**Films with (11-20) faces: electron affinity, ionisation energy and band gap from calculation**

For each of 19 films with (11-20) faces, the following table gives the electron affinity, ionisation energy and band gap as calculated with PBE+D3 in CP2K. Prior to computing the properties, each structure was relaxed with PBEsol.

```
crystal,crystal structure,film,electron affinity (eV),ionisation energy (eV),band gap (eV)
Zn2SeS(11-20),P3m1,5.8 Å,3.44,6.032,2.6
LaAgO2(11-20),R-3m,7.6 Å,1.68,4.188,2.5
Al2GaN3(11-20),P3m1,6.2 Å,3.49,5.707,2.2
Mg2Zn2TeSe3(11-20),–,"8 Å, Te at the surface",3.60,5.806,2.2
MgZnO2(11-20),P3m1,8.2 Å,3.55,5.731,2.2
Cd2TeSe(11-20),R3m,4.5 Å,3.49,5.534,2.0
Al2Ga3P5(11-20),R3m,3.9 Å,3.93,5.948,2.0
SiGe2Sn(11-20),R3m,"4.1 Å, H-capped",3.08,4.970,1.9
Hg2SeS(11-20),P3m1,4.3 Å,3.96,5.540,1.6
Si3GeSn2(11-20),P3m1,"6.2 Å, H-capped",3.28,4.768,1.5
Al2AsP(11-20),R3m,7.9 Å,4.25,5.508,1.3
AlGaBi2(11-20),P3m1,4.5 Å,3.62,4.771,1.1
CdHgTeSe(11-20),R3m,6.7 Å,3.99,5.129,1.1
AlInCdO4(11-20),R3m,5.0 Å,4.67,5.686,1.0
AlInAsP(11-20),P3m1,6.1 Å,4.59,5.427,0.8
Al2InP3(11-20),P3m1,5.9 Å,5.08,5.640,0.6
Al2SbAs(11-20),P3m1,6.3 Å,4.59,5.116,0.5
GaInSb2(11-20),P3m1,6.7 Å,4.31,4.811,0.5
Ga2In3As2P3(11-20),R3m,6.1 Å,4.68,5.171,0.5
```

There is a general tendency for the electron affinity to be smaller where the band gap is larger. This does not hold for Mg2Zn2TeSe3(11-20) compared with Si3GeSn2(11-20). With a larger band gap, 2.2 eV versus 1.5 eV, Mg2Zn2TeSe3(11-20) nonetheless has a larger electron affinity, 3.60 eV versus 3.28 eV.

Of all entries, LaAgO2(11-20) has the smallest electron affinity at 1.68 eV, whereas Al2InP3(11-20) reaches 5.08 eV, the largest electron affinity listed. The 5 crystals that contain indium have a mean electron affinity of 4.67 eV, compared with 3.57 eV for the rest.